# Calculated band gap, electron affinity and ionisation energy for films that contain oxygen

Quantum ESPRESSO was used with PBEsol+D3(BJ) for all entries. The table holds band gap, electron affinity and ionisation energy. It covers 7 films that contain oxygen. The structures came from an earlier relaxation. That relaxation used PBEsol.

| crystal | crystal structure | film | band gap (eV) | electron affinity (eV) | ionisation energy (eV) |
|---|---|---|---|---|---|
| GeO2(001) | P4_12_12 | 7.2 Å | 2.011 | 6.008 | 8.0 |
| SiGeO4(001) | P2_1/c | 9.3 Å | 2.618 | 4.548 | 7.2 |
| KClO3(010) | – | 11 Å, O at the surface | 5.125 | 1.626 | 6.8 |
| SnO2(001) | rutile | 8.0 Å | 0.600 | 5.864 | 6.5 |
| K2SCl2O5(010) | – | 11 Å, S at the surface | 3.462 | 2.847 | 6.3 |
| K2SeCl2O5(010) | – | 11 Å, Se at the surface | 2.355 | 3.577 | 5.9 |
| Cs2O(001) | Pnnm | 10.5 Å | 0.359 | 1.319 | 1.7 |

A higher ionisation energy mostly goes with a larger electron affinity. The link is not strict. An exception is KClO3(010) compared with K2SeCl2O5(010). Its ionisation energy is higher: 6.8 eV versus 5.9 eV. Its electron affinity is smaller: 1.626 eV versus 3.577 eV.